Crystals that contain mercury: bulk modulus and elastic constant C33

For 9 crystals that contain mercury, the table gives the bulk modulus and elastic constant C33, as calculated with PBEsol in GPAW.

| crystal | bulk modulus (GPa) | C33 (GPa) |
|---|---|---|
| GaCuHg2Se4 (I-4) | 60.4 | 73.64 |
| HgPb2TeS2 (P3m1) | 27.8 | 28.45 |
| Zn2HgTe2S (P3m1) | 50.9 | 96.88 |
| MgHgPb2As4 (I-4) | 47.9 | 63.86 |
| CsHgSb (P6_3/mmc) | 23.6 | 27.22 |
| MgHg2S3 (P3m1) | 58.9 | 87.91 |
| MgHg2S3 (I-4m2) | 59.0 | 66.45 |
| MgHg2Te3 (I-4m2) | 39.9 | 48.12 |
| Cs4HgP2 (R-3m) | 14.3 | 32.69 |

In most cases, the crystal with the higher bulk modulus also has the higher elastic constant C33. GaCuHg2Se4 and Zn2HgTe2S go against this. GaCuHg2Se4 has the higher bulk modulus (60.4 GPa against 50.9 GPa), yet its elastic constant C33 is lower: 73.64 GPa against 96.88 GPa.